## Table of bulk modulus and mean nearest-neighbour distance for crystals that contain oxygen

Listed here are 20 crystals that contain oxygen with their bulk modulus and mean nearest-neighbour distance, as calculated with SevenNet-0 in SevenNet.

```
crystal     structure  bulk modulus (GPa)  mean nearest-neighbour distance (Å)
ZrTi2TaO8        Cmm2              196.46                                 1.99
GeO2           rutile              195.79                                 1.90
HfSiSn2O8        Immm              193.84                                 1.92
Zr3GeO8          Pmmm              192.70                                 2.05
ZrTi2NbO8       I-4m2              172.33                                 1.87
BaSrHf2O6        Cmmm              157.48                                 2.23
CdSnO3            R3c              148.05                                 2.11
TiMnO3            R-3              147.60                                 1.94
CsLaSn2O6      P4/mmm              138.03                                 2.24
Y2O3             R-3c              137.83                                 2.25
Ba2RuSnO6      P4/mmm              137.57                                 2.22
Zn2In2CdO6        R3m              126.95                                 2.07
ScCuW2O8           P2              124.07                                 1.93
KSrHfBiO6    P4_2/mmc              122.79                                 2.26
LiZnPO4          Pnma               93.70                                 1.71
MgMnO2           P3m1               91.84                                 2.03
TaNbV2O10          P4               90.68                                 1.76
WTeO6             R32               69.97                                 1.93
Li7AgO4            Cm               64.66                                 1.99
K2BaGeO4          I-4               40.73                                 2.13
```

The highest bulk modulus in the table belongs to ZrTi2TaO8 (196.46 GPa), the lowest to K2BaGeO4 (40.73 GPa). In this table the bulk modulus and the mean nearest-neighbour distance show no clear relation. A mean bulk modulus of 187.16 GPa for the 3 crystals that contain zirconium stands against a mean of 122.45 GPa for all others.